## Computed maximum atomic spin moment, distance to the site's neighbours, change in volume per atom and substitution energy for a set of gallium-doped crystals that contain germanium

The table lists 7 gallium-doped crystals that contain germanium with their maximum atomic spin moment, distance to the site's neighbours, change in volume per atom and substitution energy, calculated with r2SCAN in the unnamed plane-wave code.

| crystal | crystal structure | defect | max. spin moment of an atom (μB) | mean distance to neighbours (Å) | change in volume (%) | substitution energy (eV) |
|---|---|---|---|---|---|---|
| FeGe | P2_13 | Ga-doped, cell of 32 atoms | 2.33 | 2.72 | 0.290 | -0.4 |
| MnCo2Ge | Heusler | Ga-doped, cell of 32 atoms | 3.22 | 2.48 | -0.106 | 0.1 |
| Mg2TiGeO6 | R3 | Ga-doped, cell of 40 atoms | 0.12 | 1.99 | 0.688 | 1.9 |
| Cd2SiGeO6 | R3 | Ga-doped, cell of 40 atoms | 0.07 | 1.98 | 1.573 | 4.5 |
| BaGeB2O6 | R-3 | Ga-doped, cell of 70 atoms | 0.07 | 1.96 | 0.355 | 1.6 |
| SiGeSnN4 | P2_1/m | Ga-doped, cell of 28 atoms | 0.25 | 1.92 | -1.909 | -0.3 |
| Si3GeO8 | C2 | Ga-doped, cell of 48 atoms | 0.16 | 1.81 | 1.136 | 6.2 |

The maximum atomic spin moment and the change in volume per atom tend to move in opposite directions. Ga-doped Si3GeO8 and Ga-doped BaGeB2O6 run against this. Ga-doped Si3GeO8 has the larger maximum atomic spin moment (0.16 μB against 0.07 μB), but its change in volume per atom, 1.136 %, is larger than the 0.355 % of Ga-doped BaGeB2O6. Mean maximum atomic spin moment: 0.11 μB for the 4 crystals that contain oxygen, 1.93 μB for all others. Neutral defects are assumed throughout. The energies are referred to exchange of atoms with the pure elements.